**Table of volume per atom and density, crystals that contain copper**

For 18 crystals that contain copper, the volume per atom and density were calculated with PET-MAD-S 1.6+D3(BJ) in UPET 0.3.1. The values are given below. The column of mean atomic mass was obtained from the formula alone.

```
crystal        structure  volume per atom (Å³)  density (g/cm³)  mean atomic mass (u)
AlCuS2             I-42d                 18.06            3.554                    39
CsNa2CuSe2          P4mm                 30.04            3.688                    67
AlCuSe2            I-42d                 21.25            4.854                    62
Al2CuAgSe4           I-4                 22.66            4.958                    68
AlCuTe2             P3m1                 27.07            5.302                    86
HfZnCu2S4          I-42m                 19.33            5.360                    62
CuBr            wurtzite                 22.11            5.387                    72
Ga6Cu2AsP3Te4       Fmm2                 23.54            5.395                    76
ZnCu2SnSe3S           P1                 21.89            5.502                    73
CuBiPCl             P3m1                 25.51            5.515                    85
Cu6Hg3As4S12          R3                 20.03            5.529                    67
GaCuSe2            I-42d                 21.49            5.626                    73
Ga3CuAs2Te2        P-4m2                 24.64            5.709                    85
InCuSe2            I-42d                 24.16            5.779                    84
TaCuS3              Pnma                 19.38            5.837                    68
GaCuTe2            I-42d                 26.90            5.994                    97
CdCu2SnTe4         I-42m                 29.74            6.063                   109
CdCu2GeTe4          Fmm2                 28.13            6.069                   103
```

CdCu2GeTe4 has the highest density (6.069 g/cm³) and AlCuS2 the lowest density (3.554 g/cm³). Where the density is higher, the mean atomic mass is mostly higher too.

TaCuS3 and AlCuTe2 run against this. TaCuS3 has the higher density (5.837 g/cm³ against 5.302 g/cm³), but its mean atomic mass, 68 u, is lower than the 86 u of AlCuTe2. Although the atoms of AlCuTe2 are heavier on average than those of TaCuS3, its density is lower. The volume per atom is 27.07 Å³ for AlCuTe2 and 19.38 Å³ for TaCuS3, and since density is mean atomic mass over volume per atom, the larger volume explains the result. Split by whether they contain aluminium, the crystals give mean densities of 4.667 g/cm³ (4 crystals) and 5.532 g/cm³ (the rest).